For 13 crystals that contain silicon, shear modulus, elastic constant C11 and formation energy were calculated with PBE in GPAW. The table sums up what came out. The mean atomic mass column is worked out from the formula and is not an output of the calculations.

```
crystal                    mean atomic mass (u)  shear modulus (GPa)  C11 (GPa)  formation energy (eV/atom)
Ti3Pt3SiGe2 (P3m1)                       100.24                   62     252.03                       −0.88
CoPdSi (half-Heusler)                     64.48                   59     294.05                       −0.37
Si3Ge2Sn (P3m1)                           58.04                   44     125.02                        0.10
HfSiC2 (P-4m2)                            57.65                   43     309.51                        0.02
ZrSiS (P4/nmm)                            50.46                   87     252.06                       −1.24
Si5Sn (P31m)                              43.19                   51     151.88                        0.10
Si3Ge (P3m1)                              39.22                   58     169.20                        0.03
Si3Ge (R3m)                               39.22                   59     167.39                        0.02
MoSiC2 (P-4m2)                            37.01                   67     320.55                        0.40
SnSiO4 (F-43m)                            35.13                   22     119.88                       −1.93
GeSiO3 (cubic perovskite)                 29.74                  129     325.46                       −1.63
MoSi3C4 (P3m1)                            28.53                  140     429.31                        0.02
TiSiO4 (F-43m)                            23.32                   26     133.83                       −2.84
```

- In most cases a higher elastic constant C11 goes along with a higher shear modulus.
- HfSiC2 and Si3Ge (R3m) are a case where it does not hold. HfSiC2 has 309.51 GPa for elastic constant C11 and Si3Ge (R3m) has 167.39 GPa, yet the shear modulus of HfSiC2 is lower, at 43 GPa against 59 GPa.
- For shear modulus, the mean is 39 GPa across the 3 crystals that contain tin and 73 GPa across the others.